For 10 crystals of space group Pmm2 that contain arsenic, band gap and lattice parameter a were computed with GPAW 26.7.0 at the r2SCAN level and are collected below.

```
crystal	band gap (eV)	a (Å)
Ga2In2Sb3As	0.00	4.39
GaIn3Sb3As	0.00	4.47
GaTlAsP	0.00	4.10
InTlAsP	0.00	4.28
Al3BSb2As2	0.23	4.01
AlTlAsP	0.51	4.11
AlIn5As2P4	1.00	4.17
Al2GaBAs4	1.07	3.83
Al3AsP2	1.63	3.92
Al4As3P	1.67	3.98
```

A larger band gap mostly goes with a smaller lattice parameter a, though not in every case. An exception is AlIn5As2P4, whose band gap of 1.00 eV exceeds that of GaTlAsP (0.00 eV), yet whose lattice parameter a (4.17 Å) is larger than that of GaTlAsP (4.10 Å). Lattice parameter a is not monotonic along AlTlAsP 4.11 Å, GaTlAsP 4.10 Å, InTlAsP 4.28 Å, where a single element moves down its group. With 4.47 Å, the lattice parameter a of GaIn3Sb3As is the largest in the set. At the other end, Al2GaBAs4 has 3.83 Å. Crystals that contain indium (4 in total) have a mean lattice parameter a of 4.33 Å, against 3.99 Å for the others.